## Data on crystals of space group Pm-3n: lattice parameter a and density

All lattice parameter a and density values for the 6 crystals of space group Pm-3n below were calculated in GPAW at the PBEsol level.

```
crystal,a (Å),density (g/cm³)
Mo3Si,4.87,9.11
IrMo3,4.94,13.20
Ti3Pt,4.98,9.11
W,5.03,19.21
Nb3Sn,5.25,9.14
Nb3In,5.25,9.04
```

The lattice parameter a and the density show no clear relation to each other in this table.